# Elastic constant C12 and lattice parameter c of crystals of space group R-3m that contain silicon

We calculated the elastic constant C12 and lattice parameter c of 10 crystals of space group R-3m that contain silicon with PBE in VASP, and the results are listed below.

| crystal | C12 (GPa) | c (Å) |
|---|---|---|
| SiGe | 37.4 | 19.38 |
| ZrTaSi2 | 76.5 | 18.22 |
| ZrMoSi2 | 94.5 | 17.82 |
| SiC | 72.8 | 16.02 |
| Zr2Si | 86.0 | 15.82 |
| Hf2Si | 94.5 | 15.50 |
| Si5PbN8 | 123.8 | 14.39 |
| Ti2Si | 90.3 | 14.18 |
| HfSi5N8 | 134.5 | 14.10 |
| Si5GeN8 | 125.5 | 13.69 |

On the whole, crystals with a larger lattice parameter c have a lower elastic constant C12, though not every pair follows this. ZrMoSi2 goes against this: its lattice parameter c is larger than that of Zr2Si (17.82 Å against 15.82 Å), yet its elastic constant C12 is higher (94.5 GPa against 86.0 GPa). The lattice parameter c of Ti2Si, 14.18 Å, is very close to that of HfSi5N8, 14.10 Å. Their elastic constant C12 is not: 90.3 GPa for Ti2Si and 134.5 GPa for HfSi5N8.